Calculations with PBEsol in SIESTA 5.4.2 yield the surface energy, work function and density of states near the Fermi level of 19 films that contain silicon, which the table collects.

```
crystal           crystal structure    film  surface energy (J/m²)  work function (eV)  DOS within 0.2 eV of the Fermi level (states/eV per atom)
NiPdSi2(100)                 Pmn2_1  10.2 Å                    1.9                4.65                                                        0.4
CoNiSi2(110)                 P4/mmm   5.9 Å                    1.2                4.80                                                        0.5
CoNiSi4(100)                 P4/nmm   7.5 Å                    1.8                4.92                                                        0.4
TiNbSi4(010)                   Amm2   3.5 Å                    2.4                4.52                                                        0.9
ScNbSiGe(010)                Pmc2_1  15.5 Å                    2.4                3.93                                                        0.6
CoNiSi(100)                    Pnma   7.4 Å                    2.8                4.28                                                        1.0
MoSi2(001)                   I4/mmm  11.7 Å                    2.7                4.40                                                        0.3
Ti2MoSi6(001)                  C222  19.4 Å                    2.3                3.58                                                        0.5
TiSi2(001)                     Fddd  17.0 Å                    2.2                3.49                                                        0.5
Mn2RuSi(110)                  F-43m   4.0 Å                    3.0                4.48                                                        1.2
ZrReSi(10-10)                 P-62m   6.0 Å                    3.1                3.73                                                        0.7
WSiGe(100)                     Ibam  12.0 Å                    2.3                4.42                                                        0.7
TiTaSi4(010)                   Amm2   3.5 Å                    2.3                4.53                                                        1.0
Fe3NiSi2(010)                  Amm2   5.8 Å                    2.0                4.62                                                        0.7
PdSi(001)                     P2_13   4.8 Å                    1.0                4.74                                                        0.3
WMoSi4(010)                    Cmmm  15.6 Å                    2.8                4.44                                                        0.3
HfNi2Si2(100)                I4/mmm   7.4 Å                    2.7                4.51                                                        0.8
Co2NiSiGe(11-20)               P3m1   3.8 Å                    2.1                4.61                                                        1.0
Pt2Si(100)                   I4/mmm   3.9 Å                    1.9                5.29                                                        0.5
```

Crystals with a larger work function tend to have a lower surface energy, though not without exception. Mn2RuSi(110) and TiSi2(001) go against this tendency: Mn2RuSi(110) has the larger work function of the two (4.48 eV against 3.49 eV), yet its surface energy, 3.0 J/m², is higher than that of TiSi2(001), 2.2 J/m². Of the crystals in the table, Pt2Si(100) has the largest work function, 5.29 eV, and TiSi2(001) the smallest work function, 3.49 eV. The mean work function is 4.03 eV for the 4 crystals that contain titanium and 4.52 eV for the others.